### Results for crystals that contain palladium: density, mean nearest-neighbour distance and formation energy

Below are 13 crystals that contain palladium. Their density, mean nearest-neighbour distance and formation energy come from HSE06 calculations run in the unnamed plane-wave code.

<table>
<tr><th>crystal</th><th>structure</th><th>density (g/cm³)</th><th>mean nearest-neighbour distance (Å)</th><th>formation energy (eV/atom)</th></tr>
<tr><td>Pd2Ir7</td><td>P-31m</td><td>20.36</td><td>2.672</td><td>0.1046</td></tr>
<tr><td>Cu7Pd</td><td>Fm-3m</td><td>9.21</td><td>2.600</td><td>-0.0790</td></tr>
<tr><td>PdPtSi4</td><td>Fdd2</td><td>7.29</td><td>2.390</td><td>-0.3876</td></tr>
<tr><td>AlPd7</td><td>I4/mmm</td><td>10.89</td><td>2.717</td><td>-0.4224</td></tr>
<tr><td>TaNbPd2</td><td>Pccm</td><td>12.34</td><td>2.688</td><td>-0.4480</td></tr>
<tr><td>Cu2AuPd6Sn3</td><td>Pmmm</td><td>11.48</td><td>2.774</td><td>-0.5110</td></tr>
<tr><td>PdIrGe2</td><td>Pmc2_1</td><td>11.75</td><td>2.463</td><td>-0.5556</td></tr>
<tr><td>CaPd4O8</td><td>R-3m</td><td>5.37</td><td>2.043</td><td>-0.6122</td></tr>
<tr><td>PdSnCl6</td><td>R-3</td><td>3.64</td><td>2.460</td><td>-0.6320</td></tr>
<tr><td>Al5CoPd3</td><td>Imm2</td><td>6.75</td><td>2.489</td><td>-0.6638</td></tr>
<tr><td>AlCuPd2</td><td>Pmmm</td><td>9.13</td><td>2.555</td><td>-0.7132</td></tr>
<tr><td>Al4CoPd4</td><td>Cm</td><td>7.85</td><td>2.489</td><td>-0.7302</td></tr>
<tr><td>Hf4PdPt3Ge4</td><td>P-43m</td><td>12.25</td><td>2.648</td><td>-1.0817</td></tr>
</table>

The mean nearest-neighbour distance is largest for Cu2AuPd6Sn3 (2.774 Å) and smallest for CaPd4O8 (2.043 Å). The density and the mean nearest-neighbour distance tend to go together. A higher density usually comes with a larger mean nearest-neighbour distance. Compare Pd2Ir7 and Cu2AuPd6Sn3: the density is 20.36 g/cm³ for Pd2Ir7 and 11.48 g/cm³ for Cu2AuPd6Sn3, while the mean nearest-neighbour distance is 2.672 Å and 2.774 Å. So here the higher density goes with the smaller mean nearest-neighbour distance. PdIrGe2 and Cu7Pd also go against the trend. PdIrGe2 has the higher density (11.75 g/cm³ against 9.21 g/cm³), yet its mean nearest-neighbour distance is smaller (2.463 Å against 2.600 Å).